### Volume per atom and band gap for crystals of space group C2/c

Calculated values (PBEsol, VASP) of the volume per atom and band gap are listed for 8 crystals of space group C2/c.

| crystal | volume per atom (Å³) | band gap (eV) |
|---|---|---|
| CaMgSi2O6 | 11.010 | 5.04 |
| Zr2HfO | 17.182 | 0.00 |
| ZrHf3N4 | 11.441 | 0.00 |
| Li2HfO3 | 9.780 | 4.34 |
| In2Co | 17.676 | 0.00 |
| Ca2InPd2 | 22.364 | 0.00 |
| Cu6Sn5 | 17.392 | 0.00 |
| YNbO4 | 12.069 | 3.55 |

Band gap and volume per atom mostly run opposite: a larger band gap usually means a smaller volume per atom. This does not hold for CaMgSi2O6 and Li2HfO3. The band gap of CaMgSi2O6, 5.04 eV, exceeds the 4.34 eV of Li2HfO3, but the volume per atom of CaMgSi2O6 is larger: 11.010 Å³ against 9.780 Å³.

The 4 crystals that contain oxygen have a mean volume per atom of 12.510 Å³, the others one of 17.218 Å³. Range of the volume per atom: from 9.780 Å³ for Li2HfO3 to 22.364 Å³ for Ca2InPd2.